For 13 crystals of space group C222, the maximum zone-centre phonon frequency without LO shift, density and minimum optical phonon frequency were calculated with PET-OMat-S. The calculations were performed with UPET, and the results are collected in the table.

| crystal | max. phonon at Γ, no LO shift (cm⁻¹) | density (g/cm³) | min. optical phonon at Γ (cm⁻¹) |
|---|---|---|---|
| HfTi2WO8 | 818 | 6.27 | -71.00 |
| TaW2Si6 | 421 | 9.47 | 135.35 |
| TaNb2Ge6 | 253 | 8.98 | 93.50 |
| CoAuSn8 | 183 | 8.17 | 39.87 |
| Nb2CrSi6 | 434 | 5.39 | 154.73 |
| Hf2CoRu3Si4 | 503 | 9.18 | 55.71 |
| Ti3VO8 | 777 | 3.82 | -329.16 |
| ZrHf3O8 | 785 | 7.33 | 112.54 |
| W2MoSi6 | 414 | 8.59 | 142.22 |
| NiCu2Ir2Ru3 | 240 | 13.71 | 74.41 |
| TaVSi4 | 435 | 6.90 | 88.77 |
| Zr2NbGe6 | 245 | 7.41 | 83.58 |
| Ta3Si4As2 | 384 | 9.63 | 98.33 |

A systematic dependence of the minimum optical phonon frequency on the density cannot be identified from these data. A mean minimum optical phonon frequency of -95.87 cm⁻¹ is obtained for the 3 crystals that contain oxygen, compared with 96.65 cm⁻¹ for the rest. Of the crystals listed, Nb2CrSi6 has the highest minimum optical phonon frequency (154.73 cm⁻¹) and Ti3VO8 the lowest minimum optical phonon frequency (-329.16 cm⁻¹). Negative entries in the phonon frequency table correspond to imaginary frequencies. A structure with such frequencies is not stable in this form.